Calculated surface energy and band gap for films with (100) faces

The table below gives the surface energy and band gap of 18 films with (100) faces, calculated with r2SCAN in GPAW 26.7.0.

```
crystal	crystal structure	film	surface energy (J/m²)	band gap (eV)
TaW(100)	Cmmm	6.4 Å	3.76	0.000
AlIn2Sb3(100)	I-4m2	9.2 Å	0.50	1.033
TaWN2(100)	Imm2	4.3 Å	2.82	0.000
Ag3Sn(100)	Pmmn	4.8 Å	0.70	0.000
RbO(100)	Immm	6.2 Å	0.48	1.274
FeS2(100)	Pnnm	8.8 Å	2.06	0.000
HfSi(100)	Pnma	17.1 Å	2.62	0.000
GaAu(100)	Pnma	9.1 Å	0.94	0.000
GaTlTe2(100)	I4/mcm	8.4 Å	0.18	1.100
AlInTl2Se4(100)	I-42m	4.0 Å	0.24	1.363
NbSi2BiO8(100)	I-4m2	10.2 Å	0.49	1.952
AlGa4As5(100)	Imm2	6.0 Å	0.80	0.579
InPd2(100)	Pnma	11.3 Å	1.26	0.000
PdSn(100)	Pnma	12.3 Å	1.30	0.000
BPS4(100)	I-4	13.2 Å	0.63	2.403
RbAuI3(100)	C2/m	5.9 Å	0.13	0.909
PdRuSiGe(100)	P2_1	9.6 Å	1.37	0.000
TiNiGe2(100)	Pmn2_1	5.8 Å	1.24	0.000
```

Of all the crystals listed, TaW(100) has the highest surface energy (3.76 J/m²) and RbAuI3(100) the lowest (0.13 J/m²). Here surface energy and band gap tend to go in opposite directions: where the surface energy is higher, the band gap is mostly smaller. The tendency does not hold everywhere. Take BPS4(100) and RbAuI3(100): BPS4(100) has the higher surface energy, 0.63 J/m² against 0.13 J/m², but its band gap of 2.403 eV is larger than the 0.909 eV of RbAuI3(100).